For this part of the work we calculated the Young's modulus, elastic constant C13 and elastic constant C11 of 7 crystals of space group I-42d, using SevenNet-0 as implemented in SevenNet, and the results are collected in the table below.

| crystal | Young's modulus (GPa) | C13 (GPa) | C11 (GPa) |
|---|---|---|---|
| MgSiN2 | 223.6 | 148.9 | 280.4 |
| MgGeN2 | 186.5 | 126.0 | 217.2 |
| GaBAs2 | 84.3 | 64.4 | 113.8 |
| MgSiP2 | 68.1 | 57.5 | 105.9 |
| MgSiAs2 | 53.1 | 47.2 | 80.8 |
| ZnGeAs2 | 47.1 | 48.6 | 74.2 |
| MgGeAs2 | 40.0 | 39.8 | 67.4 |

The Young's modulus ranges from 40.0 GPa for MgGeAs2 up to 223.6 GPa for MgSiN2. If the table is arranged by elastic constant C11, the Young's modulus turns out to be arranged in the same order as well, for every entry. On average, the Young's modulus is 56.1 GPa among the 4 crystals that contain arsenic, compared with 159.4 GPa among the rest of the table.